### On the Debye temperature, bulk modulus, Poisson's ratio and Young's modulus of crystals of three elements

The Debye temperature, bulk modulus, Poisson's ratio and Young's modulus of 12 crystals of three elements were calculated with MACE-MPA-0 by means of MACE 0.3.16. The values are reported in the table below.

| crystal | structure | elastic Debye temperature (K) | bulk modulus (GPa) | Poisson's ratio | Young's modulus (GPa) |
|---|---|---|---|---|---|
| Zn3AsP | Cmme | 222 | 70 | 0.3926 | 45.0 |
| Na2PtH6 | Fm-3m | 322 | 34 | 0.2627 | 49.0 |
| Pb2SeS | Pmn2_1 | 172 | 39 | 0.2893 | 49.3 |
| Zn2CuO3 | P6_3mc | 332 | 127 | 0.3961 | 78.9 |
| Ni2Pd4Sn3 | Amm2 | 250 | 134 | 0.3756 | 99.9 |
| Zn2SnO4 | spinel | 410 | 153 | 0.3560 | 131.9 |
| LaSc3O6 | R3 | 526 | 136 | 0.2928 | 169.1 |
| TiTaAl2 | Pmmm | 406 | 156 | 0.3079 | 180.2 |
| Nb2CoIr | P4/mmm | 324 | 225 | 0.3620 | 186.3 |
| La4Hf3O12 | R-3 | 414 | 146 | 0.2871 | 186.9 |
| CrNi6Mo | Pmm2 | 477 | 214 | 0.3082 | 246.5 |
| CoNi3B2 | C2 | 574 | 246 | 0.3172 | 269.4 |

The Young's modulus and the bulk modulus are broadly related in the same sense, a higher Young's modulus usually going with a higher bulk modulus. The tendency does not hold for La4Hf3O12 and TiTaAl2. Here La4Hf3O12 has the higher Young's modulus (186.9 GPa, against 180.2 GPa for TiTaAl2), but its bulk modulus, 146 GPa, is lower than the 156 GPa found for TiTaAl2.

The Young's modulus ranges from 45.0 GPa for Zn3AsP to 269.4 GPa for CoNi3B2. Averaged over the 3 crystals that contain nickel, the Young's modulus amounts to 205.3 GPa. For the rest of the table the corresponding mean is 119.6 GPa.